For 9 tungsten-doped crystals I calculated the change in volume per atom and distance to the site's neighbours with EAM, using LAMMPS 22 Jul 2025. The results are in the table.

```
crystal  crystal structure                     defect  change in volume (%)  mean distance to neighbours (Å)
PtMo3                Pm-3n  W-doped, cell of 32 atoms                  0.16                            2.932
Ag                     fcc  W-doped, cell of 27 atoms                  0.25                            2.878
Ti3Cu           Cu3Au type  W-doped, cell of 32 atoms                 −0.18                            2.833
TaMo                  Cmmm  W-doped, cell of 32 atoms                 −0.33                            2.787
Re                     hcp  W-doped, cell of 36 atoms                  0.25                            2.769
Pd                     fcc  W-doped, cell of 27 atoms                  1.07                            2.764
Cu                     fcc  W-doped, cell of 27 atoms                  1.04                            2.587
FeNi3           Cu3Au type  W-doped, cell of 32 atoms                  1.05                            2.549
Ni                     fcc  W-doped, cell of 27 atoms                  1.34                            2.529
```

I get the largest change in volume per atom for W-doped Ni, at 1.34 %, and the smallest change in volume per atom for W-doped TaMo, at −0.33 %. Sorting by change in volume per atom roughly reverses the order by distance to the site's neighbours, since larger changes in volume per atom tend to come with smaller distances to the site's neighbours. W-doped PtMo3 and W-doped TaMo go against this. W-doped PtMo3 has the larger change in volume per atom of the two, 0.16 % compared with −0.33 %, but its distance to the site's neighbours, 2.932 Å, is larger than the 2.787 Å of W-doped TaMo.